The table below lists the electron affinity and minimum direct gap of 13 films that contain phosphorus, which I calculated with PBEsol in GPAW. The crystal structures were relaxed beforehand with r2SCAN.

\begin{tabular}{lrrrr}
\hline
crystal & crystal structure & film & electron affinity (eV) & minimum direct gap (eV) \\
\hline
GaIn3P4(010) & Cm & 6.1 Å & 4.28 & 1.26 \\
AlGa3As3P(010) & Cm & 6.0 Å & 4.87 & 0.48 \\
AlGa2P3(100) & C2 & 17.3 Å & 4.27 & 1.10 \\
Ga6As5P(010) & Cm & 17.9 Å & 4.01 & 1.02 \\
HgP4(010) & P2\_1/c & 7.8 Å & 4.40 & 0.65 \\
GaInSbP(11-20) & P3m1 & 4.2 Å & 3.73 & 1.52 \\
AlInAsP(11-20) & P3m1 & 4.1 Å & 3.54 & 2.16 \\
GaBP2(11-20) & R3m & 3.5 Å & 3.97 & 1.57 \\
AlP(11-20) & wurtzite & 15.4 Å & 3.72 & 1.87 \\
AlGaIn2P4(010) & Cm & 10.1 Å & 4.33 & 1.39 \\
B3P2N(100) & Imm2 & 7.5 Å & 4.62 & 1.14 \\
AlGa4P5(100) & Imm2 & 7.8 Å & 4.22 & 1.26 \\
Al2Ga2AsP3(010) & Cm & 5.9 Å & 4.99 & 0.42 \\
\hline
\end{tabular}

The data show an inverse link between minimum direct gap and electron affinity, although some crystals may not follow it. An example against the trend: AlGaIn2P4(010) has a larger minimum direct gap than Ga6As5P(010), 1.39 eV compared with 1.02 eV, and still a larger electron affinity, 4.33 eV compared with 4.01 eV. I find the largest electron affinity for Al2Ga2AsP3(010), 4.99 eV, and the smallest electron affinity for AlInAsP(11-20), 3.54 eV.